### Crystals with the zinc-blende structure: band gaps

This page collects calculated band gaps for 7 crystals with the zinc-blende structure. The calculations used EV93 in VASP. The crystal structures were relaxed beforehand with r2SCAN. Note on the mass column: these values come from the formulas, not from the calculations.

| crystal | mean atomic mass (u) | band gap (eV) |
|---|---|---|
| BN | 12.4 | 4.78 |
| BeS | 20.5 | 3.74 |
| GaN | 41.9 | 2.01 |
| CdS | 72.2 | 1.81 |
| InP | 72.9 | 1.20 |
| SnC | 65.4 | 0.95 |
| SiGe | 50.4 | 0.93 |

- The largest band gap in the table belongs to BN, at 4.78 eV. The smallest belongs to SiGe, at 0.93 eV.
- In this table, the band gap tends to drop as the mean atomic mass rises.
- The tendency does not hold for CdS compared with SiGe. CdS has the higher mean atomic mass, 72.2 u against 50.4 u. Its band gap of 1.81 eV is still larger than the 0.93 eV of SiGe.